## Point defects in crystals that contain chlorine: defect formation energy, maximum shift of a host atom and gap between filled and empty levels

This covers 18 point defects in crystals that contain chlorine. For each one the table gives defect formation energy, maximum shift of a host atom and gap between filled and empty levels, calculated with PBE+D3(BJ) in VASP.

```
crystal	crystal structure	defect	defect formation energy (eV)	max. shift of a host atom (Å)	gap between filled and empty levels (eV)
Ti2BrN2Cl	R3m	Ti vacancy (site 2 of 2), cell of 23 atoms	10.4	0.19	0.00
HfCl4	P2/c	Cl vacancy (1-fold site), cell of 29 atoms	3.7	0.69	0.63
Hf2BrN2Cl	R3m	Br vacancy, cell of 23 atoms	3.6	0.07	0.00
Zn2NCl	P3m1	Zn vacancy (3-fold site), +2% biaxial strain in the (0001) plane, cell of 35 atoms	3.5	0.33	0.18
CuBiSCl2	Cmcm	Bi interstitial, cell of 31 atoms	3.2	1.57	0.00
WMoP2Cl2	P3m1	P vacancy (next to 3 Mo), cell of 23 atoms	2.5	0.12	0.00
AlCl3	C2/m	Cl vacancy (site 1 of 2), −1.5% biaxial strain in the (001) plane, cell of 31 atoms	1.8	0.27	1.15
BiSCl	Pnma	Cl interstitial, cell of 25 atoms	1.5	0.65	0.00
ZrCl4	P2/c	Cl vacancy (2-fold site), cell of 29 atoms	1.4	0.38	0.36
ZrNCl	R-3m	H interstitial, cell of 25 atoms	1.3	0.13	0.00
Cd2I3Cl	R-3m	Cd interstitial, cell of 25 atoms	1.3	0.25	0.00
Mg3Cl5F	P3m1	Cl interstitial, cell of 37 atoms	1.3	2.23	0.84
Ag4I3Cl	P3m1	Ag vacancy (site 1 of 4), cell of 31 atoms	0.7	0.22	0.00
MgCl2	R-3m	O interstitial, +2% biaxial strain in the (0001) plane, cell of 37 atoms	0.5	0.78	3.69
HfNCl	R-3m	F interstitial, cell of 25 atoms	0.1	1.36	0.00
ZrPCl	P3m1	Zr interstitial, +0.8% biaxial strain in the (0001) plane, cell of 28 atoms	-0.7	0.22	0.00
BiTeCl	P6_3mc	Li interstitial, −1% biaxial strain in the (0001) plane, cell of 25 atoms	-1.0	0.18	0.00
NbS2Cl2	C2/m	Li interstitial, cell of 31 atoms	-1.0	0.07	0.00
```

I see no clear link between gap between filled and empty levels and defect formation energy in this table. The 5 crystals that contain nitrogen have a mean defect formation energy of 3.8 eV. The others average 1.2 eV. The defects are neutral. Their energies are for atoms exchanged with the pure elements.